**Change in volume per atom and maximum gap near the Fermi level of point defects in crystals that contain sulfur**

In the table, 12 point defects in crystals that contain sulfur are given with their change in volume per atom and maximum gap near the Fermi level, which were obtained from r2SCAN calculations in the unnamed code.

```
crystal      crystal structure                      defect  change in volume (%)  max. gap near the Fermi level (eV)
AlGaCu2S4                I-42m  As-doped, cell of 32 atoms                 1.108                               0.951
Ga2HgS4                    I-4  In-doped, cell of 35 atoms                 1.455                               1.923
FePS                    P2_1/c  Mn-doped, cell of 36 atoms                 0.742                               0.438
AlAgS2                    P3m1                    11.1% Ge                 0.875                               0.992
ZnS                   wurtzite   C-doped, cell of 48 atoms                −1.370                               1.454
Cs4Au6S5                  P31m                      25% Ba                −4.837                               2.501
Ga3InS6                     R3  Zn-doped, cell of 40 atoms                −1.121                               1.051
InS                       Pnnm                    6.25% Te                 0.862                               1.157
Cu2AgPS4                 I-42m  Cd-doped, cell of 32 atoms                 3.338                               1.353
AgCSN                     Pnnm  Te-doped, cell of 32 atoms                 3.917                               2.537
CuSbS2                    Pnma                     6.25% I                 4.040                               0.578
MgZnCd2TeS3                 Pm  Tl-doped, cell of 32 atoms                 1.613                               0.627
```

- For CuSbS2 with 6.25% I, a change in volume per atom of 4.040 % is calculated, which is the largest in the table. The smallest change in volume per atom is that of Cs4Au6S5 with 25% Ba, −4.837 %.
- In this table, change in volume per atom and maximum gap near the Fermi level do not appear to be related in any clear way.
- Among the listed crystals, 3 contain copper. Their mean change in volume per atom is 2.829 %, against 0.237 % for the others.